This table holds calculated longitudinal speed of sound and elastic constant C13 for 13 crystals that contain platinum. The calculations used EAM and were run in LAMMPS 22 Jul 2025.

| crystal | structure | longitudinal speed of sound (km/s) | C13 (GPa) |
|---|---|---|---|
| Au8Pt | I4/mmm | 3.230 | 158 |
| Fe2NiPt | R3m | 4.089 | 91 |
| Ni3PdPt4 | P4mm | 4.291 | 197 |
| CoNiPt | P3m1 | 4.317 | 129 |
| AlCuPt6 | P4/mmm | 4.355 | 221 |
| Fe3PdPt3 | R3 | 4.373 | 163 |
| NiCu2Pt | P4/mmm | 4.375 | 155 |
| Co5CuPt2 | P3m1 | 4.455 | 137 |
| CoPt | P4/mmm | 4.457 | 212 |
| Co3NiPt | P3m1 | 4.466 | 121 |
| Fe2Pd9Pt | P4/mmm | 4.765 | 176 |
| Co5Ni4Pt | P3m1 | 4.990 | 114 |
| Fe2Ni9Pt | P4/mmm | 5.111 | 154 |

For AlCuPt6 the elastic constant C13 is 221 GPa, the highest value here. For Fe2NiPt it is 91 GPa, the lowest value. For these crystals, the longitudinal speed of sound and the elastic constant C13 appear unrelated.

The 7 crystals that contain nickel have a mean elastic constant C13 of 137 GPa. The others have a mean of 178 GPa. With 4.355 km/s and 4.375 km/s, the longitudinal speeds of sound of AlCuPt6 and NiCu2Pt nearly match. Their elastic constants C13, 221 GPa and 155 GPa, do not.